## Ionisation energy, electron affinity and band gap of films with (100) faces from calculation

The ionisation energy, electron affinity and band gap in this table belong to 10 films with (100) faces and result from calculations with HSE06 in VASP 6.6.1. You start from structures that were already relaxed with PBEsol.

```
crystal           crystal structure                    film  ionisation energy (eV)  electron affinity (eV)  band gap (eV)
ZrSe2(100)                   P2_1/c                   6.4 Å                   5.375                    4.91          0.469
Zr5Ti5S2O18(100)                  –  10 Å, S at the surface                   8.063                    4.25          3.812
Mg3TeSeS(100)                  Imm2                   6.4 Å                   5.991                    3.01          2.981
AgIO4(100)                    I-42m                  10.4 Å                   7.804                    6.03          1.772
MgZnO2(100)                    Pmmn                   4.5 Å                   5.185                    4.08          1.101
Sc2GeTe4(100)                 I-4m2                  14.6 Å                   5.004                    3.92          1.084
AlNO4(100)                     P2_1                  11.6 Å                   8.693                    4.90          3.796
Mg4CdS5(100)                  I-4m2                   8.1 Å                   6.819                    3.13          3.693
Mg4ZnO5(100)                      –  9 Å, Mg at the surface                   5.249                    4.04          1.212
LaTeF(100)                   P4/nmm                   4.3 Å                   5.893                    2.99          2.907
```

Of all entries, Zr5Ti5S2O18(100) shows the largest band gap (3.812 eV) and ZrSe2(100) the smallest (0.469 eV). In general, a larger band gap goes with a higher ionisation energy in this table. Mg3TeSeS(100) does not fit this tendency: its band gap is larger than that of AgIO4(100) (2.981 eV against 1.772 eV), yet its ionisation energy is lower, 5.991 eV against 7.804 eV. MgZnO2(100) and ZrSe2(100) also break the trend: MgZnO2(100) has the larger band gap (1.101 eV against 0.469 eV), yet its ionisation energy is lower (5.185 eV against 5.375 eV). The mean band gap is 3.495 eV for the 3 crystals that contain sulfur and 1.763 eV for the rest.